Calculated values of net spin moment per atom and volume per atom for crystals of space group I4_1md

Using VASP 6.6.1, we computed the net spin moment per atom and volume per atom of 9 crystals of space group I4_1md at the PBE level. The results are listed in the table.

\begin{tabular}{lrr}
\hline
crystal & net moment per atom (μB) & volume per atom (Å³) \\
\hline
CaCrP & 0.000 & 20.5 \\
CaNiSb & 0.000 & 23.0 \\
La2Al7Ni & 0.000 & 20.3 \\
TiTaO4 & 0.165 & 11.5 \\
VSnO4 & 0.167 & 11.3 \\
HfVO4 & 0.167 & 11.4 \\
TiSiN & 0.179 & 11.4 \\
LaFeSi & 0.542 & 20.8 \\
NdAlSi & 1.142 & 22.0 \\
\hline
\end{tabular}

A comparison of CaCrP and LaFeSi reveals a clear difference in net spin moment per atom (0.000 μB and 0.542 μB) despite nearly equal values of the volume per atom (20.5 Å³ and 20.8 Å³). The volume per atom and the net spin moment per atom vary largely independently of one another in the present data. For the 3 crystals that contain silicon, we obtain a mean net spin moment per atom of 0.621 μB, while the rest average 0.083 μB.